### Table: minimum direct gap, density and effective hole mass for crystals of four elements

Here we collect 8 crystals of four elements and their minimum direct gap, density and effective hole mass. Every value was calculated with PBEsol+D3(BJ), using GPAW.

| crystal | structure | minimum direct gap (eV) | density (g/cm³) | hole mass (mₑ) |
|---|---|---|---|---|
| Cs2AgSbCl6 | Fm-3m | 2.2 | 4.14 | 0.34 |
| Zn2BeSeS2 | P3m1 | 2.1 | 4.33 | 0.38 |
| Al2GaAsP2 | P3m1 | 1.7 | 3.46 | 0.27 |
| AlGa2As2P | I-4m2 | 1.4 | 4.45 | 0.18 |
| Al2InAs2P | I-4m2 | 1.3 | 4.20 | 0.21 |
| Ga2Au2TeS3 | C2 | 0.9 | 7.16 | 0.46 |
| GaBSbP | P3m1 | 0.9 | 5.20 | 0.24 |
| Zn4TeSe2S | P3m1 | 0.4 | 5.44 | 0.27 |

There is a rough trend that the density is lower where the minimum direct gap is larger. The trend breaks for Cs2AgSbCl6 and Al2GaAsP2. Cs2AgSbCl6 has a minimum direct gap of 2.2 eV and Al2GaAsP2 one of 1.7 eV, yet the density is 4.14 g/cm³ for Cs2AgSbCl6 and 3.46 g/cm³ for Al2GaAsP2, so higher for Cs2AgSbCl6. The 3 crystals that contain sulfur have a mean density of 5.64 g/cm³, the others one of 4.29 g/cm³.